Calculations with PBE+rVV10L in VASP supplied the mean nearest-neighbour distance and density shown below for 16 crystals of three elements. The mean atomic mass is not a calculated result but follows directly from the formula.

| crystal | mean atomic mass (u) | mean nearest-neighbour distance (Å) | density (g/cm³) |
|---|---|---|---|
| WTeSe (P-3m1) | 130.1 | 2.6173 | 9.32 |
| LiGaO2 (P4/mmm) | 27.2 | 1.9235 | 5.25 |
| Hg2TeSe (P3m1) | 151.9 | 2.7392 | 7.62 |
| LiTaO3 (R-3c) | 47.2 | 1.9763 | 7.26 |
| SrCdHg2 (Heusler) | 150.3 | 3.2506 | 9.44 |
| Cd2TeSe (P3m1) | 107.8 | 2.7149 | 5.54 |
| Ti2AlAg (P3m1) | 57.6 | 2.7824 | 5.68 |
| W2MoSi6 (Fmmm) | 70.2 | 2.6049 | 8.59 |
| In3Sb2As (Imm2) | 110.5 | 2.7325 | 5.48 |
| CaHF (half-Heusler) | 20.0 | 2.3607 | 2.46 |
| GaInTe2 (I222) | 109.9 | 2.8975 | 6.13 |
| Sn2TeSe (Amm2) | 111.0 | 2.8443 | 6.31 |
| Sc2AlN3 (I4/mmm) | 26.5 | 2.1012 | 4.15 |
| ReTeS (P6_3mc) | 115.3 | 2.5110 | 9.20 |
| ZrHf3C4 (Pm-3m) | 84.3 | 2.3269 | 11.12 |
| Ni2SiGe (Pmc2_1) | 54.5 | 2.3138 | 7.03 |

In this table the largest mean nearest-neighbour distance belongs to SrCdHg2 (3.2506 Å) and the smallest to LiGaO2 (1.9235 Å). On the whole, the mean atomic mass is higher where the mean nearest-neighbour distance is larger.

The tendency does not hold for Ti2AlAg and ReTeS. With a mean nearest-neighbour distance of 2.7824 Å, Ti2AlAg exceeds ReTeS (2.5110 Å), while its mean atomic mass of 57.6 u is lower than the 115.3 u of ReTeS. The mean nearest-neighbour distances of Ti2AlAg and In3Sb2As, 2.7824 Å and 2.7325 Å, are nearly equal, whereas their mean atomic masses, 57.6 u and 110.5 u, are distinctly apart.